# Calculated formation energy, minimum optical phonon frequency and shear modulus for crystals of space group Amm2

The table lists the formation energy, minimum optical phonon frequency and shear modulus of 11 crystals of space group Amm2, calculated with SevenNet-l3i5 in SevenNet.

```
crystal     formation energy (eV/atom)  min. optical phonon at Γ (cm⁻¹)  shear modulus (GPa)
MgZn2CdSe4                     −0.7726                            22.31                11.61
KScSn2O6                       −1.9367                            27.78                48.58
BaTiSe3                        −1.4553                            30.86                14.71
MgZn2CdO4                      −1.5826                            46.00                27.46
Ba2TiPbO6                      −2.3917                            72.27                57.52
TiAl4Cu                        −0.2814                            78.00                24.28
Mn3Ni3Sn2                      −0.0629                            84.93                42.48
Fe3Co5                         −0.0721                            91.08                75.85
Fe3OsB8                        −0.2296                           109.85                98.95
Rh3OsB8                        −0.2662                           134.74               111.73
Si3SnC4                         0.0923                           150.86               112.97
```

The highest minimum optical phonon frequency in the table belongs to Si3SnC4, at 150.86 cm⁻¹, and the lowest to MgZn2CdSe4, at 22.31 cm⁻¹. Where the shear modulus is higher, the minimum optical phonon frequency is usually higher too. KScSn2O6 and TiAl4Cu run against this tendency: KScSn2O6 has the higher shear modulus (48.58 GPa against 24.28 GPa), yet its minimum optical phonon frequency is lower, 27.78 cm⁻¹ against 78.00 cm⁻¹. For the rest of the table the mean minimum optical phonon frequency is 87.83 cm⁻¹, compared with 48.68 cm⁻¹ for the 3 crystals that contain oxygen.